**Table of elastic constant C11, shear modulus, density and longitudinal speed of sound for crystals that contain silicon**

The table lists the calculated elastic constant C11, shear modulus, density and longitudinal speed of sound of 9 crystals that contain silicon, obtained with MACE-MPA-0 in MACE.

```
crystal            C11 (GPa)  shear modulus (GPa)  density (g/cm³)  longitudinal speed of sound (km/s)
Ba5Si3 (I4/mcm)           45                12.30            4.324                                3.18
CuSiAsS (R3m)            112                29.83            4.243                                5.01
Be2SiSnP4 (I-4)          118                46.83            3.267                                6.54
MnFePdSi (F-43m)         189                48.86            8.037                                5.24
Zn3SiO5 (P4/nmm)         216                51.89            5.098                                6.52
Fe2Co4SiPb (R-3m)        318                64.36            9.513                                5.21
ZrMoSi (P-62m)           331                94.21            7.082                                6.76
MgSiO3 (R3c)             447               133.78            3.854                               10.12
Hf3Si3N8 (R-3m)          436               139.35            7.925                                7.42
```

Where the elastic constant C11 is higher, the shear modulus is mostly higher as well. MgSiO3 runs against this tendency: its elastic constant C11 is higher than that of Hf3Si3N8 (447 GPa vs. 436 GPa), but its shear modulus is lower (133.78 GPa vs. 139.35 GPa). Of all entries, MgSiO3 has the highest elastic constant C11 and Ba5Si3 the lowest elastic constant C11, with 447 GPa and 45 GPa.